Crystals of space group Cc: formation energy and minimum direct gap

Logged here are 13 crystals of space group Cc with their formation energy and minimum direct gap, computed at the PBE level using VASP.

```
crystal     formation energy (eV/atom)  minimum direct gap (eV)
Ag2GeS3                        -0.2215                      0.3
BiSbTe3                        -0.0709                      0.5
Ga3P2N                         -0.3225                      0.9
Al3SbP2                        -0.4354                      1.2
TiSi2N4                        -1.0212                      1.8
ZrSi2N4                        -1.0754                      1.9
HfSi2N4                        -1.1099                      2.1
Mg2ScVO6                       -2.7214                      2.3
AlGa2N3                        -0.7708                      2.3
TaAlN2O                        -1.6289                      3.1
Lu4NbGaO10                     -3.1493                      3.6
YMg2PO6                        -2.5630                      3.7
GeCO4                          -1.2103                      3.8
```

The minimum direct gap is largest for GeCO4 (3.8 eV) and smallest for Ag2GeS3 (0.3 eV). By and large, the minimum direct gap falls as the formation energy rises. Crystals whose formation energy is higher tend to have a minimum direct gap that is smaller.

Compare GeCO4 and Mg2ScVO6. Although GeCO4 has the higher formation energy (-1.2103 eV/atom, with -2.7214 eV/atom for Mg2ScVO6), its minimum direct gap is larger, at 3.8 eV against 2.3 eV. Likewise for AlGa2N3 and ZrSi2N4, where AlGa2N3 has the higher formation energy of the two at -0.7708 eV/atom (against -1.0754 eV/atom for ZrSi2N4) but a minimum direct gap of 2.3 eV, which is larger than the 1.9 eV found for ZrSi2N4. With just one element replaced by the next in its group, the minimum direct gap goes up step by step: TiSi2N4 1.8 eV, ZrSi2N4 1.9 eV, HfSi2N4 2.1 eV.